# Point defects in crystals that contain indium: calculated substitution energy and maximum gap near the Fermi level

This table collects calculated substitution energy and maximum gap near the Fermi level for 11 point defects in crystals that contain indium, obtained with PBE in CP2K.

| crystal | crystal structure | defect | substitution energy (eV) | max. gap near the Fermi level (eV) |
|---|---|---|---|---|
| Sc2AlInO6 | R3 | W-doped, cell of 40 atoms | 1.114 | 2.681 |
| ScZnInO4 | Imma | Ga-doped, cell of 28 atoms | 4.285 | 2.027 |
| GaInBi2O6 | R3 | Cd-doped, cell of 30 atoms | 0.394 | 1.837 |
| AlInP2 | P-4m2 | Ga-doped, cell of 32 atoms | 0.451 | 1.448 |
| AlInO3 | Cm | Si-doped, cell of 30 atoms | 1.920 | 1.199 |
| InCuO2 | R-3m | Pb-doped, cell of 28 atoms | 1.666 | 1.112 |
| Al2InAsP2 | Imm2 | Cd-doped, cell of 30 atoms | 0.784 | 1.036 |
| In2CdO4 | spinel | Si-doped, cell of 28 atoms | −2.073 | 0.699 |
| AlInCdO4 | R3m | Ge-doped, cell of 28 atoms | 3.989 | 0.673 |
| ScGaInN3 | P3m1 | Ge-doped, cell of 24 atoms | 1.406 | 0.633 |
| AlInAs2 | R3m | Ge-doped, −1.2% biaxial strain in the (0001) plane, cell of 28 atoms | 0.847 | 0.233 |

Sorting by the substitution energy gives no clear order in the maximum gap near the Fermi level. For the 3 crystals that contain scandium, the mean maximum gap near the Fermi level is 1.780 eV, against 1.030 eV for the rest. W-doped Sc2AlInO6 has the largest maximum gap near the Fermi level in the set, 2.681 eV, while Ge-doped AlInAs2 has the smallest maximum gap near the Fermi level, 0.233 eV. Only neutral defects are included. Atoms added or removed are exchanged with the pure elements.